## Table of density of states near the Fermi level and work function for films with (001) faces that contain silicon

Calculated here with PBE in CP2K: density of states near the Fermi level and work function of 11 films with (001) faces that contain silicon, one row per crystal. Relaxation of the structures was done separately, with PBEsol, ahead of these runs.

```json
[
  {"crystal": "NiSi(001)", "crystal structure": "P2_13", "film": "6.7 Å", "DOS within 0.2 eV of the Fermi level (states/eV per atom)": 0.378, "work function (eV)": 4.7},
  {"crystal": "WSi2(001)", "crystal structure": "I4/mmm", "film": "15.6 Å", "DOS within 0.2 eV of the Fermi level (states/eV per atom)": 0.357, "work function (eV)": 4.6},
  {"crystal": "Ni2PtSi3(001)", "crystal structure": "–", "film": "8 Å, Pt at the surface", "DOS within 0.2 eV of the Fermi level (states/eV per atom)": 0.368, "work function (eV)": 4.7},
  {"crystal": "HfTa2Pt2Si4(001)", "crystal structure": "–", "film": "13 Å, Pt at the surface", "DOS within 0.2 eV of the Fermi level (states/eV per atom)": 0.565, "work function (eV)": 4.9},
  {"crystal": "Zr3Hf4TiSi8(001)", "crystal structure": "–", "film": "12 Å, Ti at the surface", "DOS within 0.2 eV of the Fermi level (states/eV per atom)": 0.600, "work function (eV)": 3.5},
  {"crystal": "BaPtSi(001)", "crystal structure": "P2_13", "film": "6.6 Å", "DOS within 0.2 eV of the Fermi level (states/eV per atom)": 0.419, "work function (eV)": 3.1},
  {"crystal": "IrSi(001)", "crystal structure": "Pnma", "film": "6.3 Å", "DOS within 0.2 eV of the Fermi level (states/eV per atom)": 0.448, "work function (eV)": 4.9},
  {"crystal": "HfTa2Si6(001)", "crystal structure": "C222", "film": "6.6 Å", "DOS within 0.2 eV of the Fermi level (states/eV per atom)": 0.927, "work function (eV)": 4.2},
  {"crystal": "Ta2WSi6(001)", "crystal structure": "C222", "film": "19.6 Å", "DOS within 0.2 eV of the Fermi level (states/eV per atom)": 0.490, "work function (eV)": 4.1},
  {"crystal": "ReSi(001)", "crystal structure": "P2_13", "film": "7.1 Å", "DOS within 0.2 eV of the Fermi level (states/eV per atom)": 0.730, "work function (eV)": 4.8},
  {"crystal": "CoPtSiGe(001)", "crystal structure": "P2_1", "film": "16.5 Å", "DOS within 0.2 eV of the Fermi level (states/eV per atom)": 0.404, "work function (eV)": 5.2}
]
```

The highest density of states near the Fermi level in the table belongs to HfTa2Si6(001) (0.927 states/eV per atom), the lowest density of states near the Fermi level to WSi2(001) (0.357 states/eV per atom). Across these crystals, density of states near the Fermi level and work function do not follow each other in any evident way. Mean density of states near the Fermi level: 0.697 states/eV per atom for the 3 crystals that contain hafnium, 0.449 states/eV per atom for all others.